# Crystals that contain selenium: band gap and maximum zone-centre phonon frequency without LO shift

For this part of the report, 9 crystals that contain selenium were calculated with PBEsol in VASP, and their band gap and maximum zone-centre phonon frequency without LO shift are given in the table.

| crystal | structure | band gap (eV) | max. phonon at Γ, no LO shift (cm⁻¹) |
|---|---|---|---|
| PdBiSe | P2_13 | 0.0 | 181.43 |
| Mg3CdSe4 | P-43m | 1.9 | 298.00 |
| CdAgAuSiSe4 | I-4 | 0.0 | 388.20 |
| Pb2SeS | Pmn2_1 | 0.2 | 181.35 |
| BaSe2 | I4/mmm | 0.9 | 271.68 |
| Rb5NaSe3 | P-62m | 1.1 | 235.36 |
| ZrTiPb2Se6 | Cm | 0.2 | 346.02 |
| Zn4CdTe2Se3 | R3m | 0.0 | 230.41 |
| ZrTiSe4 | P2/c | 0.0 | 260.10 |

The maximum zone-centre phonon frequency without LO shift and the band gap did not appear to be related in any clear way. The mean maximum zone-centre phonon frequency without LO shift was 305.54 cm⁻¹ for the 3 crystals that contain cadmium and 245.99 cm⁻¹ for the remaining ones.